**Table of lattice parameter a and density for crystals with the cubic perovskite structure**

For 12 crystals with the cubic perovskite structure I calculated the lattice parameter a and density with PET-MAD-S 1.6, running the calculations in UPET. The table lists the results. Unlike the other columns, the mean atomic mass needs no calculation beyond the formula.

| crystal | a (Å) | density (g/cm³) | mean atomic mass (u) |
|---|---|---|---|
| CsSnI3 | 6.2221 | 4.359 | 126.5 |
| CaLiBr3 | 5.6346 | 2.662 | 57.3 |
| CaTlBr3 | 5.6281 | 4.510 | 96.8 |
| CsScCl3 | 5.1311 | 3.493 | 56.8 |
| CsPbF3 | 4.8305 | 5.850 | 79.4 |
| KBaF3 | 4.6565 | 3.839 | 46.7 |
| CaZrO3 | 4.1073 | 4.297 | 35.9 |
| BaNbO3 | 4.1021 | 6.693 | 55.6 |
| RbWO3 | 3.9711 | 8.414 | 63.5 |
| KWO3 | 3.9297 | 7.414 | 54.2 |
| NaWO3 | 3.8805 | 7.241 | 51.0 |
| LiWO3 | 3.8642 | 6.872 | 47.8 |

- The lattice parameter a ranges from 3.8642 Å for LiWO3 up to 6.2221 Å for CsSnI3.
- On the whole, a higher density goes with a smaller lattice parameter a in this table.
- Against this tendency, the lattice parameter a of CsSnI3 (6.2221 Å) is larger than that of CsScCl3 (5.1311 Å), although CsSnI3 has a higher density (4.359 g/cm³ against 3.493 g/cm³).
- CsSnI3 and CaZrO3 show how far apart the lattice parameter a can be at nearly equal density: 4.359 g/cm³ and 4.297 g/cm³ for the density, 6.2221 Å and 4.1073 Å for the lattice parameter a.
- Averaged over the 6 crystals that contain oxygen, the lattice parameter a is 3.9758 Å. For the rest it is 5.3505 Å.